The following table gives band gap and longitudinal speed of sound for 6 crystals that contain oxygen, as calculated by VASP 6.6.1 at the PBE level.

```
crystal                    band gap (eV)  longitudinal speed of sound (km/s)
CaSiO3 (cubic perovskite)            3.5                              10.049
LaNbSi2O8 (I-4m2)                    2.3                               7.265
BaSrZrTiO6 (F-43m)                   2.4                               7.120
RbAlGeO4 (P6_3)                      3.7                               5.261
BaCNClO (P2_1/m)                     5.4                               3.708
LiHgO (P4/mmm)                       0.0                               3.328
```

The largest value of band gap belongs to BaCNClO (5.4 eV), the smallest to LiHgO (0.0 eV). There is no evident relation between band gap and longitudinal speed of sound among these crystals.

With PBE, calculated band gaps tend to be smaller than those measured. Calculations like these do not establish that every listed crystal can be made. Some are known only on paper.